## Crystals that contain chromium: mean nearest-neighbour distance, minimum optical phonon frequency and maximum zone-centre phonon frequency without LO shift

The following 12 crystals that contain chromium were calculated with PET-OMAD-S in UPET, and the table reports their mean nearest-neighbour distance, minimum optical phonon frequency and maximum zone-centre phonon frequency without LO shift.

| crystal | structure | mean nearest-neighbour distance (Å) | min. optical phonon at Γ (cm⁻¹) | max. phonon at Γ, no LO shift (cm⁻¹) |
|---|---|---|---|---|
| CrIn6O12 | R-3 | 1.981 | -168 | 677 |
| CrMo2TeO12 | I4mm | 1.769 | -329 | 1016 |
| Li6CrSiO8 | Pm | 1.732 | 145 | 917 |
| CrSO6 | P4mm | 1.556 | -245 | 1230 |
| CrWO6 | Cmmm | 1.818 | -598 | 993 |
| CrW3O12 | Cm | 1.756 | -59 | 1023 |
| CrMoO6 | P4mm | 1.704 | -172 | 1047 |
| Cr2MoO9 | Cmmm | 1.803 | -526 | 828 |
| CaCrSe4 | I4_1/amd | 2.322 | -27 | 407 |
| CrWO6 | P4/mbm | 1.836 | -462 | 1024 |
| CrMoO6 | P4/mmm | 1.825 | -513 | 818 |
| CaCrO4 | I4_1/amd | 1.763 | 56 | 924 |

A higher maximum zone-centre phonon frequency without LO shift usually goes with a smaller mean nearest-neighbour distance in this table. One departure concerns CrWO6 (P4/mbm) and Li6CrSiO8. The maximum zone-centre phonon frequency without LO shift is 1024 cm⁻¹ for CrWO6 (P4/mbm) and 917 cm⁻¹ for Li6CrSiO8, while the mean nearest-neighbour distance is 1.836 Å and 1.732 Å respectively, so the mean nearest-neighbour distance of CrWO6 (P4/mbm) is larger despite the higher maximum zone-centre phonon frequency without LO shift. Any negative frequency listed in the table above represents an imaginary mode. Its presence means that the structure, as given, is not stable.